### Crystals with the bcc structure: density and lattice parameter a

The table lists 8 crystals with the bcc structure together with their density and lattice parameter a, as calculated with LDA in GPAW. As is usual for LDA, expect slightly smaller volumes than measured and therefore slightly higher densities.

| crystal | density (g/cm³) | a (Å) |
|---|---|---|
| W | 19.9 | 3.1314 |
| Sn | 7.7 | 3.7113 |
| Bi | 11.9 | 3.8826 |
| Fe | 8.9 | 2.7553 |
| Ba | 4.2 | 4.7859 |
| Lu | 11.1 | 3.7454 |
| Cd | 9.3 | 3.4249 |
| Mo | 10.6 | 3.1075 |

Knowing the density of a crystal in this table tells us little about its lattice parameter a. The density ranges from 4.2 g/cm³ for Ba up to 19.9 g/cm³ for W.